This table holds 9 films that contain aluminium. For each one it gives the band gap, ionisation energy and electron affinity, as calculated with r2SCAN in the unnamed plane-wave code.

```
crystal             crystal structure                     film  band gap (eV)  ionisation energy (eV)  electron affinity (eV)
Al3GaO6(11-20)                    R-3                    9.8 Å            4.1                   8.067                     3.9
ScZnAlO4(11-20)                   R3m                    6.4 Å            3.7                   6.301                     2.6
ScAl6In2N9(11-20)                   –  10 Å, Sc at the surface            1.9                   4.603                     2.7
Al4GaP5(100)                     Imm2                    7.8 Å            1.8                   5.946                     4.2
AlInP2(010)                    Pmc2_1                   13.8 Å            1.7                   5.545                     3.8
Al2In3As5(11-20)                  R3m                    8.4 Å            1.5                   5.346                     3.8
Al2Ga3InSb6(10-10)               P31m                   13.1 Å            1.0                   4.964                     3.9
GaAlSb2(110)                    I-42d                   13.0 Å            0.9                   4.886                     4.0
YAlInN3(11-20)                   P3m1                    4.8 Å            0.4                   3.814                     3.4
```

The band gap is largest for Al3GaO6(11-20) (4.1 eV) and smallest for YAlInN3(11-20) (0.4 eV). In most cases, a crystal with a higher ionisation energy also has a larger band gap. This is a tendency, not a law. Compare Al2In3As5(11-20) and ScAl6In2N9(11-20): ionisation energy 5.346 eV and 4.603 eV, band gap 1.5 eV and 1.9 eV. Here the crystal with the higher ionisation energy has the smaller band gap, against the trend. Group the crystals that contain indium. There are 5 of them, with a mean band gap of 1.3 eV. The others average 2.6 eV.